### Calculated work function and density of states near the Fermi level for films with (110) faces that contain ruthenium

This table gives calculated values of the work function and density of states near the Fermi level for 6 films with (110) faces that contain ruthenium, obtained with r2SCAN+rVV10 in VASP. The structures used here come from an earlier relaxation with r2SCAN.

```
crystal       crystal structure    film  work function (eV)  DOS within 0.2 eV of the Fermi level (states/eV per atom)
NiRu(110)                P4/mmm   7.2 Å                5.04                                                      1.604
TiAlRu2(110)             P4/mmm   8.5 Å                4.67                                                      0.594
Al3Ru2(110)              I4/mmm   8.7 Å                4.68                                                      0.430
AlRu(110)             CsCl type  16.8 Å                4.86                                                      0.828
TiRu(110)             CsCl type   8.6 Å                4.74                                                      0.627
RuMoSi(110)        half-Heusler  10.2 Å                4.45                                                      0.556
```

Of the crystals listed, NiRu(110) has the highest density of states near the Fermi level, 1.604 states/eV per atom, and Al3Ru2(110) has the lowest, 0.430 states/eV per atom. Sorted by density of states near the Fermi level, the crystals fall roughly into the same order by work function. A higher density of states near the Fermi level usually comes with a larger work function. Compare TiAlRu2(110) (density of states near the Fermi level 0.594 states/eV per atom, work function 4.67 eV) with Al3Ru2(110) (density of states near the Fermi level 0.430 states/eV per atom, work function 4.68 eV). The density of states near the Fermi level is higher for TiAlRu2(110), but the work function is smaller, contrary to the tendency.